## Lattice parameter c, mean nearest-neighbour distance and Young's modulus of crystals of space group P2/m that contain fluorine

The table below gives the calculated lattice parameter c, mean nearest-neighbour distance and Young's modulus of 6 crystals of space group P2/m that contain fluorine, obtained with PBEsol in the unnamed plane-wave code. These calculations say nothing about whether every crystal here can be made, and some are known only on paper.

```
crystal    c (Å)  mean nearest-neighbour distance (Å)  Young's modulus (GPa)
CsRbBi2F8   7.88                               2.4035                   53.7
RbNaBi2F8   7.28                               2.3571                   55.1
RbKBi2F8    7.50                               2.3808                   58.0
LaLuF6      6.96                               2.2615                   88.3
LuYF6       6.74                               2.2140                  112.8
LuScF6      6.53                               2.1338                  113.0
```

Put in order of lattice parameter c, the crystals are also in order of mean nearest-neighbour distance.